## Crystals that contain indium: Poisson's ratio, density and elastic constant C13

7 crystals that contain indium, each with its Poisson's ratio, density and elastic constant C13. The numbers come from my PBE+D3(BJ) calculations in GPAW.

| crystal | structure | Poisson's ratio | density (g/cm³) | C13 (GPa) |
|---|---|---|---|---|
| GaIn3Te2Se2 | P3m1 | 0.2543 | 5.61 | 12.05 |
| InTe | R3m | 0.2584 | 5.79 | 13.26 |
| GaInS2 | P-3m1 | 0.2596 | 4.33 | 12.08 |
| GaIn3Se2S2 | P3m1 | 0.2686 | 4.99 | 12.68 |
| GaInTeSe | P-6m2 | 0.2729 | 5.48 | 13.38 |
| InSbSe3 | R3m | 0.3043 | 6.15 | 23.46 |
| InSbTeSe2 | R3m | 0.3357 | 6.35 | 25.65 |

The Poisson's ratio and the elastic constant C13 tend to rise together in this table. Compare GaInS2 and InTe. The Poisson's ratio of GaInS2 is higher (0.2596 against 0.2584), but its elastic constant C13, 12.08 GPa, is lower than that of InTe, 13.26 GPa. Mean Poisson's ratio: 0.2639 for the 4 crystals that contain gallium, 0.2995 for the rest. The Poisson's ratio is highest for InSbTeSe2, with 0.3357, and lowest for GaIn3Te2Se2, with 0.2543.